The table below lists volume per atom, shear modulus and transverse speed of sound for 13 crystals of space group P-6m2, all calculated with PET-MAD-S 1.6 in UPET 0.3.1.

```
crystal    volume per atom (Å³)  shear modulus (GPa)  transverse speed of sound (km/s)
TaNb2CN2                   11.1                196.8                              4.40
HfNb2WN4                   10.7                161.6                              3.72
Zr2Mo3N5                   11.0                131.1                              4.00
Nb6AlSiC4                  13.3                112.3                              4.04
W2Mo3N5                    10.1                109.5                              3.03
NbRuMoC                    13.3                103.5                              3.31
Ti4AlBiC2                  15.0                 76.5                              3.49
HfAlN2F                    11.3                 69.8                              3.07
CaScSiH                    19.4                 28.5                              3.42
MgZnSe2                    23.4                 20.3                              2.15
Lu4AsPSe3                  25.7                 20.1                              1.64
ScZn2Te3F                  21.4                 16.0                              1.58
Cs3Br2Cl                   46.4                  5.4                              1.23
```

In most cases a larger volume per atom goes along with a lower shear modulus. TaNb2CN2 and W2Mo3N5 are a case where it does not hold. TaNb2CN2 has 11.1 Å³ for volume per atom and W2Mo3N5 has 10.1 Å³, yet the shear modulus of TaNb2CN2 is higher, at 196.8 GPa against 109.5 GPa.